Formation energy, density and mean nearest-neighbour distance for crystals of space group Imm2

We calculated the formation energy, density and mean nearest-neighbour distance of 9 crystals of space group Imm2 with r2SCAN, using the unnamed plane-wave code. The values are collected below. Unlike the other columns, the mean atomic mass needs no calculation and follows from the formula.

```
crystal    mean atomic mass (u)  formation energy (eV/atom)  density (g/cm³)  mean nearest-neighbour distance (Å)
HfNb3O8                    48.8                      -2.998              6.7                               2.0068
TiTaN2                     64.2                      -1.444             10.4                               2.1614
ScGa2InS6                  49.2                      -1.035              3.8                               2.4022
TaMoN2                     76.2                      -0.894             12.1                               2.1789
Mg2CdWSe6                  81.9                      -0.557              4.4                               2.4652
V3Ir4W                    138.2                      -0.486             16.4                               2.5066
Hg5TeSe3S                 140.0                      -0.226              7.8                               2.6698
AgSi2P3                    42.8                      -0.157              3.7                               2.2631
La3Sc                     115.4                       0.061              5.6                               3.4870
```

There is a general tendency for the mean nearest-neighbour distance to be larger in crystals where the formation energy is higher. An exception appears with AgSi2P3, whose formation energy of -0.157 eV/atom exceeds that of Mg2CdWSe6 (-0.557 eV/atom). Its mean nearest-neighbour distance, 2.2631 Å, is nevertheless smaller than that of Mg2CdWSe6, 2.4652 Å. Of all entries, La3Sc reaches the highest formation energy with 0.061 eV/atom, while HfNb3O8 stays at -2.998 eV/atom, the lowest value listed.

These calculations say nothing about whether each crystal can be made. Some of them have never been more than hypothetical.